This record gives calculated band gap and ionisation energy for 9 films with (100) faces. The calculations were run in VASP with r2SCAN. All calculations used structures previously relaxed at the PBEsol level.

<table>
<tr><th>crystal</th><th>crystal structure</th><th>film</th><th>band gap (eV)</th><th>ionisation energy (eV)</th></tr>
<tr><td>AlGaInN3(100)</td><td>C2/m</td><td>22.5 Å</td><td>0.3</td><td>6.73</td></tr>
<tr><td>AgIO4(100)</td><td>I-42m</td><td>7.8 Å</td><td>0.5</td><td>6.73</td></tr>
<tr><td>Al2GaAs3(100)</td><td>I-4m2</td><td>10.0 Å</td><td>1.0</td><td>5.47</td></tr>
<tr><td>GaIn4Sb5(100)</td><td>Imm2</td><td>4.6 Å</td><td>1.3</td><td>4.98</td></tr>
<tr><td>Al2In3P5(100)</td><td>I-4m2</td><td>8.1 Å</td><td>1.5</td><td>5.55</td></tr>
<tr><td>Al4GaSb5(100)</td><td>Imm2</td><td>4.4 Å</td><td>1.6</td><td>5.28</td></tr>
<tr><td>GeO2(100)</td><td>rutile</td><td>11.1 Å</td><td>2.7</td><td>8.85</td></tr>
<tr><td>AlH3(100)</td><td>Pnnm</td><td>8.1 Å</td><td>3.1</td><td>5.78</td></tr>
<tr><td>NbGaO4(100)</td><td>C2/m</td><td>11.9 Å</td><td>3.7</td><td>8.03</td></tr>
</table>

The data showed no consistent trend between the band gap and the ionisation energy.